This table collects the calculated mean nearest-neighbour distance, maximum zone-centre phonon frequency without LO shift and Poisson's ratio of 10 crystals that contain molybdenum. SevenNet serves for all calculations, which use SevenNet-l3i5.

| crystal | structure | mean nearest-neighbour distance (Å) | max. phonon at Γ, no LO shift (cm⁻¹) | Poisson's ratio |
|---|---|---|---|---|
| TaNbMo2 | P2/m | 2.771 | 222.49 | 0.406 |
| AlMo3 | Immm | 2.711 | 279.51 | 0.389 |
| W2MoSi4Ge2 | Imm2 | 2.647 | 429.90 | 0.311 |
| V3Mo | P4/mmm | 2.637 | 224.43 | 0.393 |
| Co2RuMo | P4/mmm | 2.599 | 239.26 | 0.353 |
| Nb2AlCo7Mo3 | R3m | 2.471 | 373.56 | 0.364 |
| HfMoN2 | C2/m | 2.197 | 538.95 | 0.328 |
| Mo6C5 | C2/m | 2.111 | 612.99 | 0.373 |
| VMoN2 | P3m1 | 2.106 | 683.17 | 0.320 |
| VMoC | P3m1 | 2.061 | 583.15 | 0.341 |

A higher maximum zone-centre phonon frequency without LO shift mostly goes with a lower Poisson's ratio in this set. One exception is Mo6C5: its maximum zone-centre phonon frequency without LO shift is higher than that of W2MoSi4Ge2 (612.99 cm⁻¹ against 429.90 cm⁻¹), yet its Poisson's ratio is higher (0.373 against 0.311). The Poisson's ratio ranges from 0.311 for W2MoSi4Ge2 to 0.406 for TaNbMo2.